For this exercise I calculated the density of states near the Fermi level, density and volume per atom of 7 crystals that contain phosphorus with PBEsol, running GPAW, and collected the results in the table below. Only the mean atomic mass is not a calculated result here. The formula determines it.

| crystal | structure | DOS within 0.2 eV of the Fermi level (states/eV per atom) | mean atomic mass (u) | density (g/cm³) | volume per atom (Å³) |
|---|---|---|---|---|---|
| TaW2MoP4 | Cm | 0.43 | 96.06 | 11.0 | 14.5 |
| InTlP2 | P4/mmm | 0.37 | 95.29 | 7.0 | 22.6 |
| SrPd2P2 | I4/mmm | 0.37 | 72.48 | 7.0 | 17.2 |
| HfCo3P2 | P6/mmm | 0.88 | 69.54 | 9.6 | 12.0 |
| RbHf2PCl6 | P4/mmm | 1.10 | 68.61 | 4.7 | 24.1 |
| Cu3P | P-3m1 | 0.26 | 55.40 | 7.4 | 12.4 |
| ZnSiP2 | P4/mmm | 0.40 | 38.85 | 4.4 | 14.5 |

No crystal in the table has a density of states near the Fermi level above that of RbHf2PCl6 (1.10 states/eV per atom) or below that of Cu3P (0.26 states/eV per atom). Among these crystals, knowing the volume per atom tells me little about the density of states near the Fermi level.